Calculated formation energies for crystals that contain carbon

Below are formation energies of 8 crystals that contain carbon. None of the values is measured. They were computed in GPAW with r2SCAN. The formula determines the mean atomic mass. No calculation was involved.

| crystal | structure | mean atomic mass (u) | formation energy (eV/atom) |
|---|---|---|---|
| Hf2TaWC4 | C2/m | 96.23 | −0.763 |
| LaPt2B2C | I4/mmm | 93.78 | −0.728 |
| TiTaSiC | R3m | 67.23 | −0.615 |
| Hf3Nb5C5N3 | Amm2 | 68.88 | −1.125 |
| ZrVC2 | P4/mmm | 41.55 | −0.597 |
| SiC | Pmm2 | 20.05 | 0.512 |
| Si4Ge3Pb2C3 | Cm | 65.06 | 0.437 |
| TaNbC2 | Pmm2 | 74.47 | −0.276 |

At the top of the formation energy range is SiC, with 0.512 eV/atom. At the bottom is Hf3Nb5C5N3, with −1.125 eV/atom. The mean atomic mass and the formation energy tend to move in opposite directions. Crystals with a higher mean atomic mass mostly have a lower formation energy. LaPt2B2C and Hf3Nb5C5N3 form an exception. LaPt2B2C has a higher mean atomic mass (93.78 u against 68.88 u). Its formation energy is higher all the same (−0.728 eV/atom against −1.125 eV/atom). The tendency also breaks for TaNbC2 and TiTaSiC. TaNbC2 leads in mean atomic mass with 74.47 u to 67.23 u. Its formation energy of −0.276 eV/atom is nonetheless higher than the −0.615 eV/atom found for TiTaSiC. Split the table by whether the crystals contain silicon. The 3 that do average 0.111 eV/atom in formation energy. The rest average −0.698 eV/atom.